Runs in SIESTA with RPBE gave the density of states near the Fermi level, work function and net spin moment per atom of the 6 films with (001) faces listed in the table. Geometry: relaxed with PBEsol prior to the calculations recorded here.

```json
[
  {"crystal": "CoNiRu(001)", "crystal structure": "P2_1/m", "film": "12.3 Å", "DOS within 0.2 eV of the Fermi level (states/eV per atom)": 1.6, "work function (eV)": 4.854, "net moment per atom (μB)": 0.72},
  {"crystal": "CoIr(001)", "crystal structure": "C2/m", "film": "8.6 Å", "DOS within 0.2 eV of the Fermi level (states/eV per atom)": 1.5, "work function (eV)": 4.432, "net moment per atom (μB)": 0.97},
  {"crystal": "Mn2Fe3(001)", "crystal structure": "Fmmm", "film": "9.9 Å", "DOS within 0.2 eV of the Fermi level (states/eV per atom)": 1.3, "work function (eV)": 4.468, "net moment per atom (μB)": 1.75},
  {"crystal": "Al2Co3Ag(001)", "crystal structure": "–", "film": "12 Å, Ag at the surface", "DOS within 0.2 eV of the Fermi level (states/eV per atom)": 0.9, "work function (eV)": 4.064, "net moment per atom (μB)": 0.37},
  {"crystal": "AlCo(001)", "crystal structure": "–", "film": "12 Å, Al at the surface", "DOS within 0.2 eV of the Fermi level (states/eV per atom)": 0.9, "work function (eV)": 4.127, "net moment per atom (μB)": 0.23},
  {"crystal": "CoCu5(001)", "crystal structure": "P2/m", "film": "6.2 Å", "DOS within 0.2 eV of the Fermi level (states/eV per atom)": 0.8, "work function (eV)": 4.673, "net moment per atom (μB)": 0.25}
]
```

In most cases, a crystal with a larger net spin moment per atom also showed a higher density of states near the Fermi level. Against this tendency, the density of states near the Fermi level of Mn2Fe3(001) (1.3 states/eV per atom) was lower than that of CoNiRu(001) (1.6 states/eV per atom), even though Mn2Fe3(001) had the larger net spin moment per atom (1.75 μB against 0.72 μB). The highest density of states near the Fermi level in the table was found for CoNiRu(001), at 1.6 states/eV per atom. The lowest density of states near the Fermi level was that of CoCu5(001), at 0.8 states/eV per atom.